### A table of ionisation energy and electron affinity for films with (110) faces

The values in the table below are the ionisation energy and electron affinity of 18 films with (110) faces, calculated with HSE06 using VASP. The crystal structures themselves had been relaxed beforehand with r2SCAN.

\begin{tabular}{lrrrr}
\hline
crystal & crystal structure & film & ionisation energy (eV) & electron affinity (eV) \\
\hline
HgSe(110) & zinc blende & 17.4 Å & 5.752 & 5.1 \\
HgS(110) & zinc blende & 16.6 Å & 6.063 & 5.0 \\
TiO2(110) & rutile & 13.0 Å & 8.347 & 4.8 \\
ZnSnAs2(110) & I-42d & 6.2 Å & 5.293 & 4.7 \\
ZnO(110) & rock salt & 15.1 Å & 6.179 & 4.5 \\
GaCuSe2(110) & I-42d & 5.9 Å & 6.047 & 4.5 \\
BeSnSb2(110) & I-42d & 14.9 Å & 4.846 & 4.4 \\
HgTe(110) & zinc blende & 11.5 Å & 5.287 & 4.3 \\
GaSb(110) & zinc blende & 6.6 Å & 4.982 & 4.3 \\
In2SbAs(110) & I-42d & 13.4 Å & 5.034 & 3.9 \\
HgCdTe2(110) & Pmc2\_1 & 4.0 Å & 5.640 & 3.7 \\
ScInN2(110) & P4/mmm & 4.6 Å & 4.137 & 3.5 \\
ThPdSn(110) & half-Heusler & 9.5 Å & 3.651 & 3.2 \\
AlN(110) & rock salt & 15.7 Å & 5.433 & 3.0 \\
Mg2Si(110) & antifluorite & 4.5 Å & 4.062 & 2.9 \\
MgZnO2(110) & P4/mmm & 17.0 Å & 5.490 & 2.5 \\
Cs2PtH3F3(110) & Fmm2 & 12.4 Å & 6.332 & 2.4 \\
CsCl(110) & CsCl type & 5.6 Å & 6.361 & 1.0 \\
\hline
\end{tabular}

Of all the crystals in the table, TiO2(110) has the highest ionisation energy, at 8.347 eV, while ThPdSn(110) has the lowest, at 3.651 eV. The electron affinity and the ionisation energy do not seem to be connected in any obvious way here. Among the crystals that contain oxygen, of which there are 3, the mean ionisation energy comes to 6.672 eV. The other crystals have a mean of 5.261 eV.